We ran r2SCAN+rVV10 calculations in VASP for 14 crystals that contain iron, and the table gives their maximum atomic spin moment, density of states near the Fermi level and degree of spin polarisation near the Fermi level. The crystal structures had been relaxed with PBEsol before these calculations. The column for mean atomic mass is taken from the formula, not from the calculations.

| crystal | max. spin moment of an atom (μB) | mean atomic mass (u) | DOS within 0.2 eV of the Fermi level (states/eV per atom) | degree of spin polarisation (%) |
|---|---|---|---|---|
| Fe3Ge (Cu3Au type) | 2.617 | 60 | 0.46 | 4.49 |
| ScFeO3 (R3c) | 4.023 | 30 | 0.34 | 34.55 |
| InFeO3 (R3m) | 3.346 | 44 | 0.44 | 39.59 |
| FeCoB2 (Imma) | 1.685 | 34 | 0.40 | 43.17 |
| AlFe3 (Cu3Au type) | 2.500 | 49 | 0.35 | 49.20 |
| AlFeCu3Pd3 (P-4m2) | 3.359 | 74 | 0.52 | 55.51 |
| AlFeCo2 (Heusler) | 2.893 | 50 | 0.23 | 55.98 |
| Fe5Co4Ni (P4/mmm) | 3.004 | 57 | 0.63 | 60.12 |
| FeNiPdPt (P2/m) | 3.305 | 104 | 0.81 | 62.55 |
| Fe2Co3Pt (P-3m1) | 2.906 | 81 | 0.75 | 66.42 |
| FePd (R-3m) | 3.104 | 81 | 0.79 | 66.76 |
| FeNi2Pt (R-3m) | 2.989 | 92 | 0.97 | 69.18 |
| Fe3Ni (Cu3Au type) | 2.669 | 57 | 0.92 | 76.30 |
| FeNi (CsCl type) | 3.048 | 57 | 1.25 | 78.41 |

In most pairs, the crystal with the higher density of states near the Fermi level also has the higher degree of spin polarisation near the Fermi level. Compare Fe3Ge with AlFeCo2. With 0.46 states/eV per atom, Fe3Ge has a higher density of states near the Fermi level than AlFeCo2 (0.23 states/eV per atom), and still its degree of spin polarisation near the Fermi level of 4.49 % is lower than that of AlFeCo2, which is 55.98 %. FeNi tops the table in degree of spin polarisation near the Fermi level with 78.41 %, while Fe3Ge comes last with 4.49 %.